Table of work function and density of states near the Fermi level for films that contain silicon

This file holds work function and density of states near the Fermi level for 11 films that contain silicon. The values come from RPBE calculations run in GPAW. The crystal structures were relaxed with PBEsol before these calculations.

```
crystal          crystal structure                     film  work function (eV)  DOS within 0.2 eV of the Fermi level (states/eV per atom)
PdIrSi2(100)                Pmn2_1                    8.7 Å                4.65                                                        0.4
TiWSi4(010)                   Amm2                    8.4 Å                4.47                                                        0.6
ZrCuSiAs(100)               P4/nmm                    5.5 Å                4.41                                                        0.6
HfCo2Si2(100)               I4/mmm                    5.5 Å                4.38                                                        1.0
WMoSi4(010)                   Cmmm                   15.6 Å                4.38                                                        0.3
ZrSi(110)                        –  10 Å, Si at the surface                4.22                                                        0.4
ZrCuSi2(100)                P4/nmm                    7.4 Å                4.21                                                        0.5
VSi2(0001)                  P6_222                   10.5 Å                4.01                                                        0.9
TiVSi2(100)                   Immm                    5.1 Å                3.95                                                        0.7
Hf2Ti3Si10(001)                  –  11 Å, Hf at the surface                3.37                                                        0.5
MgSi(010)                      P-1                   11.5 Å                3.13                                                        0.2
```

The highest density of states near the Fermi level belongs to HfCo2Si2(100) (1.0 states/eV per atom). The lowest density of states near the Fermi level belongs to MgSi(010) (0.2 states/eV per atom). Knowing the density of states near the Fermi level of a crystal here does not help predict its work function.